## Computed volume per atom and formation energy in crystals of space group Imm2

I ran PBE calculations in the unnamed code for 12 crystals of space group Imm2. The table gives the resulting volume per atom and formation energy for each of them.

| crystal | volume per atom (Å³) | formation energy (eV/atom) |
|---|---|---|
| In2Te3 | 38.222 | -0.31 |
| AlGa6InSb6As2 | 29.276 | -0.16 |
| SiGe5Sn4 | 28.366 | 0.07 |
| In2S3 | 27.990 | -0.54 |
| Si5Ge10Sn | 23.377 | 0.05 |
| PtWSe2S2 | 22.154 | -0.32 |
| Si7Ge3 | 21.322 | 0.02 |
| Si4Ge4PbC | 21.199 | 0.32 |
| Al8Ni2CuAgPt4 | 14.137 | -0.67 |
| Zn3Cd2O5 | 13.952 | -1.23 |
| MnCoRu2 | 12.848 | 0.17 |
| Si3Ge3N8 | 9.320 | -0.37 |

The highest formation energy in the table belongs to Si4Ge4PbC (0.32 eV/atom), the lowest to Zn3Cd2O5 (-1.23 eV/atom). Among these crystals, knowing the volume per atom tells me little about the formation energy.